Runs in GPAW with r2SCAN gave the mean nearest-neighbour distance, lattice parameter c, density and formation energy of the 6 crystals of space group P2/c listed in the table.

```
crystal  mean nearest-neighbour distance (Å)  c (Å)  density (g/cm³)  formation energy (eV/atom)
ZnWO4                                  1.864  4.907             7.92                     -2.1450
ZnWS4                                  2.277  5.747             4.85                     -0.5252
TiMoSi4                                2.504  5.944             5.18                     -0.4499
SrCaSi4                                2.591  7.491             3.05                     -0.3963
TiAl4Mo                                2.712  6.919             4.48                     -0.2669
TiMoGe4                                2.585  6.165             7.77                     -0.2150
```

Of the crystals in the table, ZnWO4 had the highest density (7.92 g/cm³) and SrCaSi4 the lowest density (3.05 g/cm³). A larger lattice parameter c tended to go with a lower density in this table. TiMoGe4 and ZnWS4 were one exception. Although TiMoGe4 had the larger lattice parameter c (6.165 Å, against 5.747 Å for ZnWS4), its density of 7.77 g/cm³ was higher than the 4.85 g/cm³ of ZnWS4.